Table of mean nearest-neighbour distance, formation energy and density, calculated with PBE in VASP 6.6.1, covering 10 crystals that contain lead.

```
crystal     structure  mean nearest-neighbour distance (Å)  formation energy (eV/atom)  density (g/cm³)
CaV2PbO6       P4/mmm                                2.069                      -2.307             6.46
BaTiSnPbO6       Aem2                                2.063                      -2.240             6.61
SrSn2PbO6        Amm2                                2.178                      -1.795             7.45
PbGeO3            R3c                                2.095                      -1.304             9.21
Mo6PbSe4S4        P-1                                2.488                      -0.611             6.60
CdPb3S4          R-3m                                2.916                      -0.522             7.05
Pb2TeSe          P2/m                                3.164                      -0.478             7.88
SnPb3TeS3      P4/mmm                                3.010                      -0.436             6.98
Sn2PbTe2Se      P-3m1                                3.141                      -0.368             6.76
HgSnPb4Te6      P-3m1                                3.211                      -0.310             7.81
```

HgSnPb4Te6 has the highest formation energy, at -0.310 eV/atom. CaV2PbO6 has the lowest, at -2.307 eV/atom. There is a general tendency here for a higher formation energy to go with a larger mean nearest-neighbour distance.

The trend fails for BaTiSnPbO6 and CaV2PbO6. Although the formation energy of BaTiSnPbO6 is higher (-2.240 eV/atom, against -2.307 eV/atom), its mean nearest-neighbour distance is smaller, at 2.063 Å against 2.069 Å. For the 4 entries that contain oxygen, the mean formation energy comes to -1.911 eV/atom, against -0.454 eV/atom for the others.